Data on crystals that contain molybdenum: density of states near the Fermi level and volume per atom

This table collects the calculated density of states near the Fermi level and volume per atom of 14 crystals that contain molybdenum. All values come from LDA calculations carried out in CP2K 2026.2. Volumes from LDA tend to be a little smaller than measured, which makes the densities a little too high.

| crystal | structure | DOS within 0.2 eV of the Fermi level (states/eV per atom) | volume per atom (Å³) |
|---|---|---|---|
| Co3MoSi3Ge | R3 | 0.72 | 11.788 |
| Mo6Si2Ge | P-62m | 0.57 | 14.320 |
| TiMo2Si6 | C222 | 0.37 | 13.167 |
| Al5Mo3 | P4/mmm | 0.66 | 14.499 |
| Al6FeMo | C2/m | 0.52 | 13.624 |
| Ti3Al4Mo3 | Amm2 | 0.43 | 14.978 |
| MoSO | P4/nmm | 0.52 | 13.160 |
| MoP | NiAs type | 0.41 | 13.972 |
| Mo4Se3 | R-3m | 0.60 | 16.645 |
| MoP2 | Cmc2_1 | 0.16 | 14.229 |
| VCrMo2N4 | P-6m2 | 0.45 | 8.801 |
| ZrMoN2 | P-3m1 | 0.32 | 10.676 |
| CrMoO6 | P4/mmm | 0.49 | 12.460 |
| Ti3MoSi4 | Pmmm | 0.59 | 13.825 |

In this table the density of states near the Fermi level and the volume per atom show no clear relation. The volume per atom ranges from 8.801 Å³ for VCrMo2N4 to 16.645 Å³ for Mo4Se3.